I used VASP 6.6.1 with PBEsol to calculate the density and mean nearest-neighbour distance of 13 crystals that contain molybdenum. The table collects the results. The mean atomic mass is listed for reference and follows from the formula alone.

```
crystal            mean atomic mass (u)  density (g/cm³)  mean nearest-neighbour distance (Å)
PtMoTe4 (P-3m1)                  133.57              9.0                                 2.71
Ru3Mo (Pmmm)                      99.79             12.0                                 2.66
VMoSiGe3 (Cm)                     65.48              7.7                                 2.61
TaWMo2Si8 (Pmmm)                  65.11              8.0                                 2.61
Nb3AlPtMo3 (Pmm2)                 98.58             10.3                                 2.58
CaMoSe4 (I4_1/a)                  75.32              4.7                                 2.44
ZrHfMo2N4 (Pmm2)                  64.71             10.1                                 2.17
WMoN2 (P6_3/mmc)                  76.95             12.9                                 2.16
WMo3N4 (P-6m2)                    65.96             11.1                                 2.14
ZrMo2CN2 (I4/mmm)                 53.86              8.3                                 2.12
HfMoN2 (P-6)                      75.61             11.0                                 2.05
NaMoO3F (P2_1/m)                  30.99              3.8                                 1.92
Re3MoO12 (P4/mmm)                 52.91              6.5                                 1.88
```

The mean nearest-neighbour distance of PtMoTe4, 2.71 Å, is the largest in the table, and that of Re3MoO12, 1.88 Å, is the smallest. Crystals with a higher mean atomic mass mostly have a larger mean nearest-neighbour distance as well. One deviation concerns WMoN2 and TaWMo2Si8: with 76.95 u against 65.11 u, WMoN2 has the higher mean atomic mass, yet its mean nearest-neighbour distance, 2.16 Å, is smaller than the 2.61 Å of TaWMo2Si8.

These results say nothing about whether each crystal can be made. Some of the crystals have so far been described only on paper.